## Point defects in crystals that contain sulfur compared by change in volume per atom and distance to the site's neighbours

For 10 point defects in crystals that contain sulfur we have calculated the change in volume per atom and distance to the site's neighbours with rVV10, using VASP, and the results are collected in the following table.

| crystal | crystal structure | defect | change in volume (%) | mean distance to neighbours (Å) |
|---|---|---|---|---|
| MoSnS4 | P-6m2 | 6.25% Cl | 1.72 | 2.843 |
| WMoTe2S2 | P-6m2 | P-doped, cell of 24 atoms | -0.67 | 2.488 |
| Zn2In2S5 | R3m | Cd-doped, cell of 36 atoms | 1.28 | 2.545 |
| GaS | R-3m | 25% Al | -0.30 | 2.384 |
| CrMoS4 | P-6m2 | 25% As | 4.00 | 2.594 |
| Bi2S2O | P4/nmm | 25% Te | 9.49 | 3.119 |
| NbVS4 | P-6m2 | W-doped, cell of 24 atoms | -1.04 | 2.447 |
| GaTlSeS | P-6m2 | Pb-doped, cell of 32 atoms | 2.59 | 3.020 |
| Mo2TeSeS2 | P3m1 | Sb-doped, cell of 36 atoms | 2.77 | 2.699 |
| HfS2 | CdI2 type | Gd-doped, cell of 27 atoms | 1.12 | 2.727 |

In the table, Bi2S2O with 25% Te has the largest change in volume per atom and W-doped NbVS4 the smallest, with values of 9.49 % and -1.04 % respectively. On the whole, crystals with a larger distance to the site's neighbours also tend to have a larger change in volume per atom, although the trend is not without exceptions. The tendency does not hold for MoSnS4 with 6.25% Cl and CrMoS4 with 25% As. With a larger distance to the site's neighbours (2.843 Å against 2.594 Å), MoSnS4 with 6.25% Cl still has a smaller change in volume per atom (1.72 % against 4.00 %).